### Calculated density and volume per atom, crystals that contain rhenium

For 13 crystals that contain rhenium I ran r2SCAN+D3(BJ) calculations in VASP 6.6.1. The table gives the resulting density and volume per atom. The mean atomic mass follows from the formula alone.

| crystal | mean atomic mass (u) | density (g/cm³) | volume per atom (Å³) |
|---|---|---|---|
| NbReWMoS8 (Pmm2) | 67.95 | 6.30 | 17.9 |
| ReW2MoS8 (P-6m2) | 75.53 | 7.00 | 17.9 |
| Nb3ReSe4S4 (P3m1) | 75.75 | 6.20 | 20.3 |
| ReMo3Se4S4 (Pm) | 76.52 | 6.65 | 19.1 |
| ReW2S6 (Cm) | 82.92 | 7.70 | 17.9 |
| ReWS4 (C2/m) | 83.05 | 7.75 | 17.8 |
| Re2W2SeS7 (Pm) | 86.96 | 7.97 | 18.1 |
| Re2Mo2Se7S (Cm) | 95.76 | 7.92 | 20.1 |
| Re4TeSe4S3 (Cm) | 107.04 | 8.91 | 19.9 |
| VReTe3S (P3m1) | 108.67 | 7.93 | 22.8 |
| Re2W2Se7S (P3m1) | 110.41 | 9.17 | 20.0 |
| ReTeS (R3m) | 115.29 | 9.28 | 20.6 |
| Re4Te3Se5 (P3m1) | 126.87 | 9.30 | 22.7 |

Where the volume per atom is larger, the mean atomic mass is mostly higher as well. One exception: Nb3ReSe4S4 has a larger volume per atom than Re2W2SeS7, 20.3 Å³ against 18.1 Å³, but its mean atomic mass is lower, 75.75 u against 86.96 u. NbReWMoS8 and ReWS4 break the tendency too. NbReWMoS8 has the larger volume per atom (17.9 Å³ against 17.8 Å³), yet its mean atomic mass is lower (67.95 u against 83.05 u). 4 crystals contain tellurium. Their volume per atom averages 21.5 Å³, against 18.8 Å³ for the remaining ones.